Using LDA as implemented in GPAW, the minimum direct gaps were computed for 10 crystals of four elements. The table summarizes these values. Before these calculations, the structures had been relaxed with r2SCAN. The column for mean atomic mass comes from the chemical formula alone and not from the calculations.

| crystal | minimum direct gap (eV) | mean atomic mass (u) |
|---|---|---|
| NaLi2LaBi2 (P-3m1) | 0.9 | 98.96 |
| ZnCd3Se2S2 (P3m1) | 0.4 | 78.08 |
| Ba3ZrSn2O9 (P-3m1) | 2.9 | 58.98 |
| KYHf2O6 (Amm2) | 4.3 | 58.10 |
| SrAgHS (P4/nmm) | 1.1 | 57.14 |
| LuScAl2O6 (P2_1/c) | 3.0 | 36.99 |
| HfSi2GeO8 (P3m1) | 4.1 | 36.27 |
| NaLaTi2O6 (Fm-3m) | 1.7 | 35.36 |
| BaAl2B2O7 (R32) | 4.6 | 27.08 |
| TiSi2GeO8 (P3m1) | 4.5 | 25.39 |

The largest minimum direct gap in the table belongs to BaAl2B2O7 (4.6 eV), while ZnCd3Se2S2 has the smallest (0.4 eV). A higher mean atomic mass usually goes together with a smaller minimum direct gap in this table. Not every pair follows this rule. With 58.10 u against 35.36 u, KYHf2O6 has a higher mean atomic mass than NaLaTi2O6, but its minimum direct gap is larger: 4.3 eV compared with 1.7 eV. Grouping the table shows a difference in minimum direct gap: a mean of 3.6 eV for the 7 crystals that contain oxygen, and 0.8 eV for the rest. Although KYHf2O6 and SrAgHS are almost equal in mean atomic mass, at 58.10 u and 57.14 u, their minimum direct gap differs markedly: 4.3 eV against 1.1 eV.